HSE06@PBE calculations in GPAW 26.7.0 supplied the minimum direct gap, ionisation energy and electron affinity of the 13 films with (11-20) faces that contain phosphorus in the following table. No relaxation was performed at this stage. The structures had already been relaxed with PBEsol.

```
crystal,crystal structure,film,minimum direct gap (eV),ionisation energy (eV),electron affinity (eV)
GaAlP2(11-20),P3m1,3.8 Å,2.966,6.379,3.506
Al2InP3(11-20),P3m1,5.9 Å,1.332,6.018,4.747
AlIn2P3(11-20),P3m1,6.1 Å,1.468,5.830,4.560
Ga2InP3(11-20),P3m1,3.9 Å,2.721,5.962,3.419
AlInP2(11-20),P3m1,6.0 Å,2.130,6.018,4.201
In2AsP(11-20),P3m1,8.4 Å,1.894,5.582,3.697
Ga3AsP2(11-20),P3m1,5.8 Å,1.264,5.670,4.729
Al2AsP(11-20),P3m1,3.9 Å,3.006,6.290,3.436
Al2GaP3(11-20),P3m1,9.7 Å,1.888,6.071,4.403
AlP(11-20),wurtzite,13.5 Å,2.640,6.194,3.705
Ga2AsP(11-20),R3m,5.9 Å,1.146,5.541,4.688
In3AsP2(11-20),P3m1,4.2 Å,2.391,5.638,3.335
Mg3P2(11-20),P-3m1,12.4 Å,1.631,4.695,3.063
```

The minimum direct gap ranges from 1.146 eV for Ga2AsP(11-20) to 3.006 eV for Al2AsP(11-20). On the whole, the electron affinity is smaller where the minimum direct gap is larger. AlP(11-20) and Mg3P2(11-20) do not fit the pattern. With 2.640 eV, AlP(11-20) has a larger minimum direct gap than Mg3P2(11-20) with 1.631 eV, yet the electron affinity of AlP(11-20) (3.705 eV) is larger than that of Mg3P2(11-20) (3.063 eV).